### Computed substitution energy, change in volume per atom and distance to the site's neighbours of selected point defects in crystals that contain antimony

For 18 point defects in crystals that contain antimony, the table lists substitution energy, change in volume per atom and distance to the site's neighbours as calculated at the PBE level in VASP 6.6.1.

| crystal | crystal structure | defect | substitution energy (eV) | change in volume (%) | mean distance to neighbours (Å) |
|---|---|---|---|---|---|
| MgAgSb | P4/nmm | Se-doped, cell of 24 atoms | −0.878 | 0.3 | 3.068 |
| BaZnSbF | P4/nmm | Li-doped, cell of 32 atoms | −0.721 | 0.1 | 2.802 |
| In3SbP2 | P3m1 | Se-doped, cell of 24 atoms | −0.701 | −0.4 | 2.789 |
| Ta3Sb | Pm-3n | Si-doped, cell of 32 atoms | −0.623 | −1.1 | 2.885 |
| GaIn2SbAs2 | P3m1 | Mg-doped, cell of 24 atoms | −0.364 | −1.2 | 2.656 |
| NbFeSb | half-Heusler | Zr-doped, cell of 24 atoms | −0.281 | 1.1 | 2.645 |
| Ga2InSb3 | P3m1 | S-doped, cell of 24 atoms | 0.047 | −1.3 | 2.643 |
| Ga3Sb2As | P3m1 | Te-doped, cell of 24 atoms | 0.074 | 1.6 | 2.778 |
| ScNiSb | half-Heusler | Ir-doped, cell of 24 atoms | 0.201 | 1.8 | 2.702 |
| NiSb2 | Pnnm | Bi-doped, cell of 24 atoms | 0.327 | 0.8 | 2.751 |
| Al5SbAs4 | I-4 | Te-doped, cell of 40 atoms | 0.491 | −0.1 | 2.749 |
| PdSbTe | P2_13 | Co-doped, cell of 24 atoms | 0.629 | −2.1 | 2.605 |
| La2AgIrSb2 | R3m | Mg-doped, cell of 24 atoms | 0.786 | 1.2 | 3.114 |
| CaMn2Sb2 | P-3m1 | Sn-doped, cell of 30 atoms | 0.845 | −0.1 | 2.710 |
| Y2Pt2BiSb | R3m | Pb-doped, cell of 24 atoms | 0.973 | 0.8 | 2.918 |
| AlB4Sb5 | R3m | Se-doped, cell of 30 atoms | 1.170 | −0.9 | 2.276 |
| K2BiSbO6 | R3 | Ge-doped, cell of 40 atoms | 1.901 | −1.2 | 1.947 |
| LaSbTe | Cmme | Nb-doped, +0.8% biaxial strain in the (110) plane, cell of 24 atoms | 3.413 | −0.5 | 3.219 |

There is no evident tendency linking substitution energy and distance to the site's neighbours among these entries. I treat the defects as neutral and give their energies for atoms exchanged with the pure elements.